## Crystals that contain antimony: mean nearest-neighbour distance and density

The table lists the mean nearest-neighbour distance and density of 7 crystals that contain antimony, calculated with PET-OMat-S+D3(BJ) in UPET 0.3.1. The mean atomic mass was not calculated with the method above. It follows from the chemical formula.

| crystal | structure | mean nearest-neighbour distance (Å) | mean atomic mass (u) | density (g/cm³) |
|---|---|---|---|---|
| In2SbAs | Pmn2_1 | 2.6925 | 106.58 | 5.6 |
| Al4Sb2AsP | Pm | 2.4676 | 57.17 | 3.8 |
| RhSb3 | Im-3 | 2.6139 | 117.05 | 7.8 |
| BiSb3Te6 | R3m | 3.0476 | 133.99 | 6.9 |
| BiSbTe2Se | R3m | 3.0210 | 132.98 | 7.2 |
| BiSbS2I2 | Pmc2_1 | 2.7687 | 108.11 | 6.1 |
| Bi3SbTe6 | Cm | 3.0669 | 151.43 | 7.5 |

As a tendency, the density increases with the mean atomic mass, so crystals with a higher mean atomic mass mostly show a higher density. Compared with RhSb3, BiSb3Te6 has a higher mean atomic mass (133.99 u against 117.05 u) but a lower density (6.9 g/cm³ against 7.8 g/cm³), which runs against the trend. Compared with RhSb3, the crystal BiSb3Te6 has heavier atoms but still the lower density. Its larger volume per atom, 32.420 Å³ against 24.828 Å³, accounts for this. RhSb3 has the highest density in the table, 7.8 g/cm³, and Al4Sb2AsP has the lowest, 3.8 g/cm³. On average, the density is 7.2 g/cm³ for the 3 crystals that contain tellurium and 5.8 g/cm³ for the rest. Not all of these crystals are known to be makeable, since some exist only on paper, and calculations of this kind do not settle the question.